Table of mean nearest-neighbour distance and surface energy for films that contain bismuth

Below are calculated mean nearest-neighbour distance and surface energy for 13 films that contain bismuth. Method: PET-MAD-S 1.6, program: UPET.

```
crystal          crystal structure    film  mean nearest-neighbour distance (Å)  surface energy (J/m²)
In2BiP(11-20)                  R3m   4.4 Å                               2.6070                   0.34
LaAl2BiO6(100)               I-42m  10.7 Å                               1.9680                   1.43
GaBi(110)              zinc blende  13.4 Å                               2.7432                   0.41
BaSrBi(100)                 I4/mmm   7.6 Å                               3.4955                   0.45
CaMg2Bi2(11-20)              P-3m1   9.5 Å                               2.9554                   0.62
Na2Bi2TeS3(010)                 Cm  10.4 Å                               2.6918                   0.50
BiPO4(001)                    Cmcm   7.2 Å                               1.6649                   0.38
AlWBi(100)                    I4mm   5.3 Å                               2.6519                   1.08
NaBi(110)                   P4/mmm  14.4 Å                               3.2825                   0.25
YBiO3(11-20)                  P3m1   3.8 Å                               2.1437                   0.64
BiVO4(001)                  I4_1/a   8.7 Å                               1.8237                   0.48
PtBi2(100)                  I4/mmm   6.8 Å                               2.7149                   0.50
Li3Bi(0001)               P6_3/mmc  12.8 Å                               2.7407                   0.39
```

Sorting by surface energy tells little about mean nearest-neighbour distance. The two look unrelated in this set. LaAl2BiO6(100) has the highest surface energy in the table at 1.43 J/m², and NaBi(110) the lowest at 0.25 J/m².